**Crystals that contain platinum: computed density of states near the Fermi level and maximum zone-centre phonon frequency without LO shift**

Using VASP with PBEsol, the density of states near the Fermi level and maximum zone-centre phonon frequency without LO shift were calculated for 12 crystals that contain platinum, and the table below gives the values. The mean atomic mass in the table is not a result of the calculations but follows from the formula.

```
crystal        structure  DOS within 0.2 eV of the Fermi level (states/eV per atom)  max. phonon at Γ, no LO shift (cm⁻¹)  mean atomic mass (u)
Al5NiCuPt2          P3m1                                                        0.5                                   323                 71.92
LiZrPt2          Heusler                                                        0.5                                   377                122.08
CoPtSi4           P4/mmm                                                        0.2                                   419                 61.06
NiPtMo2             Pmm2                                                        0.8                                   243                111.42
In2Pt       antifluorite                                                        0.4                                   139                141.57
Co2NiPt           P4/mmm                                                        1.0                                   249                 92.91
CuPt                R-3m                                                        0.4                                   244                129.31
PtRu                R-3m                                                        1.4                                   218                148.07
ScInPt2          Heusler                                                        0.5                                   221                137.48
Al3CuPtRh           P4mm                                                        0.4                                   353                 73.75
ZnPt2Sn            F-43m                                                        0.5                                   162                143.56
AlCo2Pt             Pmmm                                                        1.2                                   331                 84.98
```

- Of all the entries, CoPtSi4 reaches the highest maximum zone-centre phonon frequency without LO shift and In2Pt the lowest maximum zone-centre phonon frequency without LO shift, at 419 cm⁻¹ and 139 cm⁻¹ respectively.
- In most cases, a crystal with a higher maximum zone-centre phonon frequency without LO shift has a lower mean atomic mass.
- LiZrPt2 and Al5NiCuPt2 run against this tendency: the maximum zone-centre phonon frequency without LO shift of LiZrPt2 is higher (377 cm⁻¹ against 323 cm⁻¹), yet its mean atomic mass is higher (122.08 u against 71.92 u).
- A mean maximum zone-centre phonon frequency without LO shift of 336 cm⁻¹ is found for the 3 crystals that contain aluminium, compared with 252 cm⁻¹ for the others.